Below are minimum direct gaps for 10 crystals of two elements. These are calculated values, obtained with HSE06@PBE in GPAW. All structures had first been relaxed using PBEsol. The atomic mass column is taken from the formula. It was not calculated.

```
crystal  structure  mean atomic mass (u)  minimum direct gap (eV)
LiF       wurtzite                  13.0                    9.849
Al2O3          R-3                  20.4                    7.762
ZrO2          Pbca                  41.1                    5.537
GeF2          Pnma                  36.9                    5.369
Ga2O3         C2/m                  37.5                    4.038
SnO2        P6_322                  50.2                    3.802
Cs2O          R-3m                  93.9                    2.939
Si2Ge        P-3m1                  42.9                    1.860
PbSe      P6_3/mmc                 143.1                    1.566
Si2Ge        I-4m2                  42.9                    1.130
```

LiF has the largest minimum direct gap in the table, at 9.849 eV. Si2Ge (I-4m2) has the smallest, at 1.130 eV. Crystals with a higher mean atomic mass mostly have a smaller minimum direct gap. Compare Cs2O with Si2Ge (I-4m2). The mean atomic mass is 93.9 u for Cs2O and 42.9 u for Si2Ge (I-4m2). The minimum direct gap is 2.939 eV for Cs2O and 1.130 eV for Si2Ge (I-4m2), so Cs2O has the larger minimum direct gap despite its higher mean atomic mass.